We ran PBEsol calculations in the unnamed code for 9 crystals that contain tin. The table shows the resulting c-axis Drude plasma energy and density.

```
crystal             c-axis Drude plasma energy (eV)  density (g/cm³)
YZnSn (P6_3/mmc)                              4.841            6.956
In5Sn (R32)                                   8.463            7.412
CuSn2 (CdI2 type)                             7.554            7.802
Ni3Sn2Sb (P6/mmm)                             6.138            8.783
InAg2Sn (P4/mmm)                              8.088            9.155
NiPdSn2 (P-3m1)                               4.742            9.172
AuRhSn2 (P-3m1)                               5.015           10.984
Cu2AuSn (P3m1)                                8.123           11.219
CuAuPd2Sn2 (P-3m1)                            5.120           11.725
```

In these crystals, c-axis Drude plasma energy and density do not appear to be related in any clear way. Compare InAg2Sn and Cu2AuSn. The c-axis Drude plasma energy is almost equal (8.088 eV and 8.123 eV). The density is clearly different (9.155 g/cm³ and 11.219 g/cm³). The c-axis Drude plasma energy ranges from 4.742 eV for NiPdSn2 to 8.463 eV for In5Sn.